Defect formation energy and maximum shift of a host atom across point defects in crystals that contain calcium

Here are defect formation energy and maximum shift of a host atom for 7 point defects in crystals that contain calcium. None of these are measured. They were calculated with PET-OMat-S+D3(BJ) in UPET.

```
crystal      crystal structure                                                                 defect  defect formation energy (eV)  max. shift of a host atom (Å)
Sr4CaCl10                 Immm                                      Ca interstitial, cell of 31 atoms                         1.919                          0.161
CaS                       R-3m  Ca vacancy, +1.2% biaxial strain in the (111) plane, cell of 31 atoms                         7.510                          0.079
Ca2Mg4Bi3As               P3m1                      Mg-on-Ca antisite (6-fold site), cell of 30 atoms                         1.869                          0.112
Ca4ZrHf3S12                 Pm                            S vacancy (site 10 of 12), cell of 39 atoms                         3.712                          0.443
CaSeO4                  I4_1/a                                           Ca vacancy, cell of 23 atoms                        11.194                          0.171
CaF2                  fluorite                                           Ca vacancy, cell of 23 atoms                        13.913                          0.137
SrCa3Hg2Sn2              P-4m2                                    Ca-on-Hg antisite, cell of 32 atoms                         0.768                          0.180
```

There is no clear link between defect formation energy and maximum shift of a host atom in these data. The highest defect formation energy in the table belongs to the Ca vacancy in CaF2. The lowest belongs to the Ca-on-Hg antisite in SrCa3Hg2Sn2.

Defect energies are given for neutral defects, with atoms taken from or added to the pure elements.